Summary of net spin moment per atom, band gap and mean nearest-neighbour distance in crystals of space group C2/c that contain oxygen

The table lists net spin moment per atom, band gap and mean nearest-neighbour distance for 6 crystals of space group C2/c that contain oxygen, calculated with PBEsol in VASP 6.6.1. The column of mean atomic mass needs no calculation, since the formula fixes it. PBEsol usually gives band gaps smaller than measured.

\begin{tabular}{lrrrr}
\hline
crystal & net moment per atom (μB) & mean atomic mass (u) & band gap (eV) & mean nearest-neighbour distance (Å) \\
\hline
NbVO4 & 0.332 & 34.6 & 0.000 & 1.93 \\
CrSeO4 & 0.667 & 32.5 & 0.519 & 1.73 \\
V3O5 & 0.619 & 29.1 & 0.000 & 1.90 \\
GdB3O6 & 0.700 & 28.6 & 3.068 & 1.47 \\
CaCoSi2O6 & 0.300 & 25.1 & 0.000 & 1.74 \\
CoP2O6 & 0.333 & 24.1 & 0.199 & 1.58 \\
\hline
\end{tabular}

Where the band gap is larger, the mean nearest-neighbour distance is usually smaller. An exception: CrSeO4 has the larger band gap (0.519 eV against 0.199 eV for CoP2O6) but a larger mean nearest-neighbour distance (1.73 Å against 1.58 Å).